### Formation energy, volume per atom and density, crystals that contain gallium

Formation energy, volume per atom and density were calculated for 12 crystals that contain gallium with PBE+D3(BJ) in VASP and are collected below. Mean atomic mass: taken from the formula, not computed.

\begin{tabular}{lrrrrr}
\hline
crystal & structure & formation energy (eV/atom) & volume per atom (Å³) & mean atomic mass (u) & density (g/cm³) \\
\hline
Ga2Au & antifluorite & -0.21 & 19.060 & 112 & 9.77 \\
GaTlS2 & P-6m2 & -0.40 & 24.416 & 85 & 5.75 \\
GaIn3Te4 & Pm & -0.27 & 33.744 & 116 & 5.69 \\
VGaAs2I2 & Cm & -0.26 & 25.551 & 87 & 5.68 \\
Ga3B3AsN5 & P3m1 & -0.43 & 9.953 & 32 & 5.37 \\
AlGaIn2Te4 & P3m1 & -0.27 & 32.418 & 105 & 5.36 \\
GaSbP2 & P3m1 & 0.06 & 25.046 & 63 & 4.20 \\
GaB3As2N2 & Imm2 & 0.20 & 15.463 & 35 & 3.76 \\
GaCuCl4 & P2/m & -0.88 & 21.080 & 46 & 3.61 \\
AlGa3B2P6 & P-6m2 & 0.32 & 17.751 & 37 & 3.46 \\
AlGa7P8 & P-6m2 & 0.09 & 23.525 & 48 & 3.37 \\
Al3Ga5S8 & P3m1 & -0.80 & 21.353 & 43 & 3.33 \\
\hline
\end{tabular}

In most rows a larger volume per atom goes with a higher mean atomic mass. Counterexample: volume per atom of GaSbP2 is larger than that of Ga2Au (25.046 Å³, 19.060 Å³), yet the mean atomic mass of GaSbP2 is lower (63 u, 112 u). Range of volume per atom: from 9.953 Å³ for Ga3B3AsN5 to 33.744 Å³ for GaIn3Te4.